All values in the table come from PBEsol calculations in Quantum ESPRESSO 7.5, and they cover the density, formation energy and mean nearest-neighbour distance of 14 crystals of space group C2 that contain tellurium.

```
crystal        density (g/cm³)  formation energy (eV/atom)  mean nearest-neighbour distance (Å)
ZnCdCu4Ge2Te8            6.042                     -0.1061                                 2.57
BiSbTe2Se                7.257                     -0.1082                                 2.83
In2CuAuTe2Se2            6.644                     -0.2374                                 2.52
In5CuTe8                 5.942                     -0.2511                                 2.72
In5AgTe8                 5.938                     -0.2524                                 2.78
In2Cu2Te3S               5.904                     -0.2677                                 2.44
Cd4Hg2Te4SeS             6.412                     -0.3139                                 2.70
Zn4Hg2Te4SeS             6.460                     -0.3411                                 2.54
In2Cu2TeS3               5.319                     -0.4167                                 2.37
Zn6Te5Se                 5.693                     -0.4277                                 2.55
NaIn2CuTe2Se2            5.101                     -0.4369                                 2.55
Mg4Hg2Te4SeS             5.040                     -0.6560                                 2.65
BaSrGa4Te8               5.552                     -0.7264                                 2.76
Sc2GeTe2Se2              5.353                     -0.9815                                 2.67
```

Broadly speaking, a crystal with a higher density also has a higher formation energy, but the pattern is not strict. Compare Zn4Hg2Te4SeS with In5CuTe8. The density of Zn4Hg2Te4SeS is higher (6.460 g/cm³ against 5.942 g/cm³), and still its formation energy of -0.3411 eV/atom is lower than that of In5CuTe8, which is -0.2511 eV/atom. The same goes for In2CuAuTe2Se2 compared with ZnCdCu4Ge2Te8. Its density is higher, 6.644 g/cm³ versus 6.042 g/cm³, but its formation energy, at -0.2374 eV/atom, is lower than the -0.1061 eV/atom of ZnCdCu4Ge2Te8. Of all the crystals here, ZnCdCu4Ge2Te8 has the highest formation energy (-0.1061 eV/atom) and Sc2GeTe2Se2 the lowest (-0.9815 eV/atom). Although In2Cu2TeS3 and Sc2GeTe2Se2 are nearly matched in density (5.319 g/cm³ and 5.353 g/cm³), their formation energy is quite different, -0.4167 eV/atom for In2Cu2TeS3 and -0.9815 eV/atom for Sc2GeTe2Se2.